**Computed density and lattice parameter a: crystals of space group P-43m**

The density and lattice parameter a of 8 crystals of space group P-43m in this table come from r2SCAN calculations in VASP. The mean atomic mass follows directly from the composition and was not calculated.

| crystal | mean atomic mass (u) | density (g/cm³) | a (Å) |
|---|---|---|---|
| CsH4F | 25.99 | 2.08 | 4.997 |
| Si3N4 | 20.04 | 3.38 | 4.102 |
| Ga4P3N | 48.23 | 4.52 | 5.215 |
| Ga4As3P | 66.83 | 5.02 | 5.612 |
| GaB3As4 | 50.23 | 5.27 | 5.023 |
| Ga3InAs4 | 77.96 | 5.36 | 5.781 |
| InB3As4 | 55.87 | 5.41 | 5.158 |
| In4Sb3As | 112.44 | 5.57 | 6.450 |

A higher mean atomic mass is mostly found in crystals whose lattice parameter a is larger. Ga4P3N does not fit this trend. Its lattice parameter a is larger than that of GaB3As4 (5.215 Å against 5.023 Å), yet its mean atomic mass is lower (48.23 u against 50.23 u). In4Sb3As has the largest lattice parameter a in the table, 6.450 Å, and Si3N4 the smallest, 4.102 Å.